### Computed volume per atom, minimum direct gap and density of crystals that contain arsenic

Below are volume per atom, minimum direct gap and density of 10 crystals that contain arsenic, calculated with SCAN using GPAW 26.7.0.

| crystal | structure | volume per atom (Å³) | minimum direct gap (eV) | density (g/cm³) |
|---|---|---|---|---|
| Li3As | P6_3/mmc | 16.03 | 2.33 | 2.5 |
| Al2AsP | P3m1 | 21.62 | 2.44 | 3.1 |
| AlGaAsP | Pmm2 | 21.62 | 1.76 | 3.9 |
| B2AsP | P3m1 | 12.60 | 2.77 | 4.2 |
| Ga3InAs4 | P-43m | 24.08 | 0.41 | 5.4 |
| Ga2AsP | P3m1 | 21.63 | 1.23 | 4.7 |
| CuAsS2 | P3m1 | 18.09 | 1.01 | 4.6 |
| In2AsP | P3m1 | 26.80 | 0.43 | 5.2 |
| Al2Ga2AsP3 | Amm2 | 21.04 | 1.76 | 3.6 |
| BaLiAs | P-6m2 | 27.31 | 0.94 | 4.4 |

The largest volume per atom in the table belongs to BaLiAs, at 27.31 Å³, and the smallest to B2AsP, at 12.60 Å³. On the whole, minimum direct gap runs against volume per atom: where the volume per atom is larger, the minimum direct gap tends to be smaller. The trend does not hold for Al2AsP and CuAsS2. Although the volume per atom of Al2AsP is larger (21.62 Å³ versus 18.09 Å³), its minimum direct gap is larger (2.44 eV versus 1.01 eV). The tendency also fails for BaLiAs and Ga3InAs4. Although BaLiAs has the larger volume per atom of the two (27.31 Å³ versus 24.08 Å³), its minimum direct gap is larger: 0.94 eV against 0.41 eV. Similar volumes per atom (21.62 Å³ for Al2AsP, 21.63 Å³ for Ga2AsP) do not bring similar minimum direct gaps here: 2.44 eV against 1.23 eV. The series B2AsP 12.60 Å³, Al2AsP 21.62 Å³, Ga2AsP 21.63 Å³, In2AsP 26.80 Å³ replaces one element by the next one down its group. The volume per atom grows at each step.